This table lists the volume per atom, Fermi velocity and formation energy of 11 crystals of space group P-6m2. All values were calculated with LDA in ABINIT.

\begin{tabular}{lrrr}
\hline
crystal & volume per atom (Å³) & mean Fermi velocity (×10⁵ m/s) & formation energy (eV/atom) \\
\hline
VWN2 & 9.07 & 4.62 & -1.17 \\
NbVN2 & 9.38 & 2.53 & -1.54 \\
TiMoN2 & 9.46 & 2.10 & -1.48 \\
TiWN2 & 9.53 & 2.40 & -1.48 \\
TiNbN2 & 9.90 & 2.49 & -1.73 \\
ZrTiN2 & 10.34 & 4.38 & -2.07 \\
ZrMoN2 & 10.52 & 2.65 & -1.30 \\
NiCu3 & 10.62 & 5.40 & 0.01 \\
NiRu3 & 12.50 & 4.17 & 0.07 \\
NiRh3 & 12.60 & 2.90 & 0.08 \\
NiIr3 & 13.05 & 3.52 & 0.08 \\
\hline
\end{tabular}

The volume per atom spans a range from 9.07 Å³ for VWN2 to 13.05 Å³ for NiIr3. Crystals with a larger volume per atom tend to have a higher formation energy as well. Compare ZrTiN2 with VWN2. The volume per atom is 10.34 Å³ for ZrTiN2 and 9.07 Å³ for VWN2. By the tendency, you would expect the opposite of what we find: the formation energy of ZrTiN2 is lower, -2.07 eV/atom against -1.17 eV/atom. Here is a pair with almost the same volume per atom: ZrMoN2 at 10.52 Å³, NiCu3 at 10.62 Å³. The formation energy tells them apart. It is -1.30 eV/atom for ZrMoN2 and 0.01 eV/atom for NiCu3. The 4 crystals that contain nickel have a mean volume per atom of 12.19 Å³. For the others the mean is 9.74 Å³.